We consider 7 crystals of space group R-3m. Their mean nearest-neighbour distance, density of states near the Fermi level and formation energy were computed in VASP at the PBE level and are listed below.

| crystal | mean nearest-neighbour distance (Å) | DOS within 0.2 eV of the Fermi level (states/eV per atom) | formation energy (eV/atom) |
|---|---|---|---|
| Fe4Co3 | 2.50 | 1.119 | 0.077 |
| Al2Ni3Cu3 | 2.48 | 0.504 | -0.292 |
| HgAsSe2 | 2.82 | 0.484 | -0.029 |
| HfNbN2 | 2.23 | 0.343 | -1.408 |
| Ti2NbAlRu4 | 2.64 | 0.183 | -0.688 |
| TaNb4N5 | 2.20 | 0.477 | -0.972 |
| TiV | 2.79 | 1.730 | 0.195 |

- The mean nearest-neighbour distance reaches its maximum for HgAsSe2 and its minimum for TaNb4N5. The two values are 2.82 Å and 2.20 Å.
- Crystals with a larger mean nearest-neighbour distance tend to have a higher formation energy as well. The rule is not strict.
- Not every pair follows this. HgAsSe2 has a mean nearest-neighbour distance of 2.82 Å, and Fe4Co3 one of 2.50 Å. The formation energy of HgAsSe2 is lower, however, at -0.029 eV/atom compared with 0.077 eV/atom.